**Maximum zone-centre phonon frequency without LO shift, Grüneisen parameter, shear modulus and elastic constant C11 for crystals that contain calcium**

The maximum zone-centre phonon frequency without LO shift, Grüneisen parameter, shear modulus and elastic constant C11 below were calculated for 17 crystals that contain calcium with PBEsol, using Quantum ESPRESSO 7.5.

\begin{tabular}{lrrrr}
\hline
crystal & max. phonon at Γ, no LO shift (cm⁻¹) & Grüneisen parameter at 300 K & shear modulus (GPa) & C11 (GPa) \\
\hline
CaO (rock salt) & 274.62 & 1.61 & 80.3 & 229.3 \\
CaSiO3 (R-3c) & 1072.31 & 0.61 & 35.0 & 168.8 \\
CaPd2 (cubic Laves) & 263.27 & 1.75 & 44.0 & 153.8 \\
CaZnAsF (P4/nmm) & 308.36 & 1.45 & 33.7 & 150.0 \\
CaCrO4 (I4\_1/amd) & 937.74 & 0.85 & 29.5 & 143.0 \\
CaAl2Si2 (P-3m1) & 380.11 & 1.18 & 41.4 & 138.4 \\
CaSi2 (R-3m) & 419.38 & 1.07 & 48.2 & 134.5 \\
CaZnSbF (P4/nmm) & 267.12 & 1.56 & 14.8 & 122.0 \\
CaSe (rock salt) & 181.85 & 1.47 & 35.1 & 120.4 \\
CaAl2 (cubic Laves) & 361.90 & 1.52 & 45.4 & 118.7 \\
CsCaF3 (cubic perovskite) & 362.36 & 1.31 & 29.2 & 107.1 \\
Ca2N (R-3m) & 408.08 & 0.68 & 15.9 & 105.4 \\
CaCN2 (R-3m) & 2084.65 & 0.98 & 19.6 & 103.0 \\
CaTe (rock salt) & 162.64 & 1.48 & 25.6 & 94.6 \\
Ca2Si (antifluorite) & 221.73 & 1.20 & 25.4 & 85.5 \\
CaSi2 (I4\_1/amd) & 471.87 & 1.30 & 34.8 & 80.1 \\
CaCd (CsCl type) & 150.09 & 1.47 & 21.3 & 51.1 \\
\hline
\end{tabular}

By and large, the crystals with the larger Grüneisen parameter are those with the lower maximum zone-centre phonon frequency without LO shift. Against this tendency, the Grüneisen parameter of CaAl2 exceeds that of Ca2Si (1.52 against 1.20), while its maximum zone-centre phonon frequency without LO shift is higher: 361.90 cm⁻¹ against 221.73 cm⁻¹. The tendency also fails for CaO and CaCd. Although the Grüneisen parameter of CaO is larger (1.61 against 1.47), its maximum zone-centre phonon frequency without LO shift is higher (274.62 cm⁻¹ against 150.09 cm⁻¹). The Grüneisen parameter is largest for CaPd2, at 1.75, and smallest for CaSiO3, at 0.61.